## Comparison of crystals of space group C2/m by minimum optical phonon frequency, volume per atom and bulk modulus

The table lists the minimum optical phonon frequency, volume per atom and bulk modulus of 7 crystals of space group C2/m, calculated with PET-OMat-S in UPET 0.3.1.

```
crystal	min. optical phonon at Γ (cm⁻¹)	volume per atom (Å³)	bulk modulus (GPa)
HfTa3C4	97	11.505	290.72
Ni7RuSi4	86	11.291	206.18
Sc3Al3In2N8	-185	10.855	191.66
NiSnP2O8	124	11.679	84.44
Al6Sn	33	18.598	61.25
Ta2MnSnO8	84	15.098	56.64
Pt2MoSnS8	-94	22.088	42.07
```

At the top of the volume per atom scale stands Pt2MoSnS8 with 22.088 Å³, at the bottom Sc3Al3In2N8 with 10.855 Å³. The bulk modulus broadly decreases as the volume per atom increases across the table. Compared with Sc3Al3In2N8, HfTa3C4 has a larger volume per atom (11.505 Å³ against 10.855 Å³) but a higher bulk modulus (290.72 GPa against 191.66 GPa), contrary to the trend. Where the table reports a negative phonon frequency, the mode is in fact imaginary, and the structure cannot be stable in this arrangement.